**A table of change in volume per atom and distance to the site's neighbours for point defects in crystals that contain tungsten**

This table covers 8 point defects in crystals that contain tungsten. The change in volume per atom and distance to the site's neighbours shown for each were computed with PET-OMAD-S, and the runs were done in UPET.

```
crystal,crystal structure,defect,change in volume (%),mean distance to neighbours (Å)
Cu5W,P6_322,16.7% Nb,0.506,2.6153
Nb3W3C5,Cm,16.7% Sc,1.730,2.2209
Al12W,Im-3,"In-doped, cell of 26 atoms",1.653,2.8943
Al5CuWMo,P4/mmm,"Si-doped, cell of 32 atoms",-0.296,2.7397
W7Mo,P-4m2,3.57% Zr,0.806,2.9543
TaW5N6,P3m1,5.56% O,-0.441,2.1128
WO2,rutile,25% N,0.776,1.9772
HfWO5,Pm,"N-doped, cell of 28 atoms",1.144,1.7724
```

We see no clear trend linking the distance to the site's neighbours to the change in volume per atom in this set. In this table, Nb3W3C5 with 16.7% Sc has the largest change in volume per atom, at 1.730 %, and TaW5N6 with 5.56% O the smallest, at -0.441 %.